Density and lattice parameter c across crystals of the CdI2 type

The table lists the density and lattice parameter c of 11 crystals of the CdI2 type, calculated with PBEsol in GPAW 26.7.0. No calculation is needed for the mean atomic mass, which the formula fixes.

\begin{tabular}{lrrr}
\hline
crystal & density (g/cm³) & c (Å) & mean atomic mass (u) \\
\hline
Al2In & 4.79 & 7.47 & 56.3 \\
W2Mo & 16.48 & 2.72 & 154.5 \\
PdTe2 & 8.43 & 5.07 & 120.5 \\
Ta2Si & 12.54 & 5.51 & 130.0 \\
Pt2Rh & 18.69 & 6.71 & 164.4 \\
ZrTe2 & 6.79 & 6.56 & 115.5 \\
Co2Ni & 9.33 & 6.02 & 58.9 \\
NbTe2 & 7.65 & 6.65 & 116.0 \\
MgSi2 & 2.34 & 4.85 & 26.8 \\
Co2Ir & 14.33 & 6.15 & 103.4 \\
Al2Ni & 4.61 & 6.05 & 37.6 \\
\hline
\end{tabular}

Crystals with a higher density tend to have a higher mean atomic mass as well. Compare Co2Ir and PdTe2: Co2Ir has the higher density, 14.33 g/cm³ against 8.43 g/cm³, yet its mean atomic mass of 103.4 u is lower than the 120.5 u found for PdTe2. Despite heavier atoms, PdTe2 is less dense than Co2Ir. Each atom takes up 23.74 Å³, against 11.98 Å³, and that accounts for the difference. Of all entries, Pt2Rh has the highest density, at 18.69 g/cm³, and MgSi2 the lowest, at 2.34 g/cm³.